### Table of surface energy and mean nearest-neighbour distance for films with (100) faces that contain oxygen

The table below gives the surface energy and mean nearest-neighbour distance of 15 films with (100) faces that contain oxygen. I calculated all values with MACE-MPA-0 in MACE 0.3.16.

```
crystal         crystal structure    film  surface energy (J/m²)  mean nearest-neighbour distance (Å)
SiO2(100)                  rutile   6.3 Å                   0.99                               1.7439
MgAs2O6(100)             P4_2/mnm   6.7 Å                   0.47                               1.8223
NiAsO4(100)                I4_1md   9.3 Å                   0.60                               1.8409
NbFeO4(100)                  Cmmm   6.5 Å                   1.01                               1.9004
ScGaO3(100)                  C2/m   6.3 Å                   0.50                               1.9028
MgO(100)                 P4_2/mnm   8.3 Å                   0.96                               1.9158
HfGeO4(100)                  Cmmm   9.7 Å                   0.76                               1.9253
PtIrO4(100)               P-42_1m   9.1 Å                   1.41                               1.9657
Sr2Cu3O5(100)                Cmmm   5.8 Å                   0.84                               2.0275
CaLaAlO4(100)                I4mm   3.7 Å                   1.03                               2.0477
ScInO3(100)                  C2/m   5.7 Å                   0.84                               2.0800
Li2MgZrO4(100)              I-4m2  10.5 Å                   0.77                               2.0808
KLaNb2O6(100)               I-42m  11.3 Å                   0.70                               2.1094
Zr2TeSO2(100)                P2_1   5.8 Å                   0.65                               2.2214
LaZnPO(100)                P4/nmm   8.0 Å                   0.87                               2.3394
```

I find no clear connection between the surface energy and the mean nearest-neighbour distance of these crystals. At 1.41 J/m², the surface energy of PtIrO4(100) is the highest in the set. The lowest surface energy belongs to MgAs2O6(100), with 0.47 J/m².